For 11 point defects in crystals that contain nickel, the distance to the site's neighbours and change in volume per atom were computed with EAM in LAMMPS. The table shows them.

```json
[
  {"crystal": "NiAgAuPd", "crystal structure": "Cm", "defect": "11.1% Cu", "mean distance to neighbours (Å)": 2.7444, "change in volume (%)": -0.41},
  {"crystal": "Ni2Cu3", "crystal structure": "R-3m", "defect": "12.5% Pt", "mean distance to neighbours (Å)": 2.5384, "change in volume (%)": -0.02},
  {"crystal": "Fe2Ni5", "crystal structure": "Immm", "defect": "10% Co", "mean distance to neighbours (Å)": 2.5040, "change in volume (%)": 0.14},
  {"crystal": "Ni", "crystal structure": "hcp", "defect": "4.17% Pt", "mean distance to neighbours (Å)": 2.5215, "change in volume (%)": 0.27},
  {"crystal": "FeCoNi", "crystal structure": "I4mm", "defect": "Pt-doped, cell of 27 atoms", "mean distance to neighbours (Å)": 2.5342, "change in volume (%)": 0.35},
  {"crystal": "Fe5Co4Ni", "crystal structure": "P4/mmm", "defect": "20% Cu", "mean distance to neighbours (Å)": 2.4959, "change in volume (%)": 0.67},
  {"crystal": "AlNi", "crystal structure": "R-3m", "defect": "6.25% Co", "mean distance to neighbours (Å)": 2.6067, "change in volume (%)": 0.73},
  {"crystal": "FeNi3", "crystal structure": "Cu3Au type", "defect": "11.1% Ti", "mean distance to neighbours (Å)": 2.5630, "change in volume (%)": 0.92},
  {"crystal": "Ni7Pt", "crystal structure": "C2/m", "defect": "3.57% Pd", "mean distance to neighbours (Å)": 2.5555, "change in volume (%)": 1.35},
  {"crystal": "Fe3Ni", "crystal structure": "Fm-3m", "defect": "Ag-doped, cell of 32 atoms", "mean distance to neighbours (Å)": 2.5513, "change in volume (%)": 1.58},
  {"crystal": "FeCoNiPt", "crystal structure": "Pmmm", "defect": "25% Au, −1% biaxial strain in the (001) plane", "mean distance to neighbours (Å)": 2.5791, "change in volume (%)": 1.59}
]
```

The distance to the site's neighbours does not follow the change in volume per atom in any clear way in this set. NiAgAuPd with 11.1% Cu has the largest distance to the site's neighbours in the table (2.7444 Å). The smallest distance to the site's neighbours belongs to Fe5Co4Ni with 20% Cu (2.4959 Å).